## Computed formation energy and mean nearest-neighbour distance for a set of crystals that contain vanadium

The following table holds results for 14 crystals that contain vanadium, namely their formation energy and mean nearest-neighbour distance. These were computed with MACE-MPA-0 in MACE 0.3.16.

| crystal | structure | formation energy (eV/atom) | mean nearest-neighbour distance (Å) |
|---|---|---|---|
| V2CoNi3Sn2 | Pn-3m | -0.093 | 2.6150 |
| V2CoRuSi2 | Pmn2_1 | -0.534 | 2.3830 |
| VCo4W3P4 | Pm | -0.558 | 2.2668 |
| VWN2 | P-6m2 | -0.619 | 2.1141 |
| ScVAl2Sb2 | F222 | -0.106 | 2.8336 |
| VAlFe2 | Heusler | -0.419 | 2.4793 |
| VW2Si6 | Immm | -0.389 | 2.5795 |
| HfV2SiC2 | P3m1 | -0.469 | 2.1936 |
| NbVN2 | Imm2 | -0.920 | 2.1410 |
| Sc6VTe2 | P-62m | -0.520 | 2.8771 |
| HfVC | P3m1 | -0.482 | 2.1397 |
| VNi2 | Immm | -0.227 | 2.5278 |
| VCoGe | P6_3/mmc | -0.296 | 2.4288 |
| ScHfV2Al4Sb4 | C222 | -0.102 | 2.8140 |

At -0.093 eV/atom, the formation energy of V2CoNi3Sn2 is the highest in this set, while NbVN2 has the lowest formation energy, -0.920 eV/atom. In this table, a larger mean nearest-neighbour distance mostly goes along with a higher formation energy. This does not hold for Sc6VTe2 and VNi2. Although Sc6VTe2 has the larger mean nearest-neighbour distance of the two (2.8771 Å against 2.5278 Å), its formation energy is lower, at -0.520 eV/atom against -0.227 eV/atom. Likewise, VCo4W3P4 has a larger mean nearest-neighbour distance than HfVC (2.2668 Å and 2.1397 Å), while its formation energy is lower than that of HfVC (-0.558 eV/atom and -0.482 eV/atom). Among the crystals, 3 contain aluminium. Their mean formation energy is -0.209 eV/atom, compared with -0.464 eV/atom for the remaining ones. Although NbVN2 and HfVC are close in mean nearest-neighbour distance (2.1410 Å and 2.1397 Å), their formation energy is clearly not the same, at -0.920 eV/atom for NbVN2 and -0.482 eV/atom for HfVC.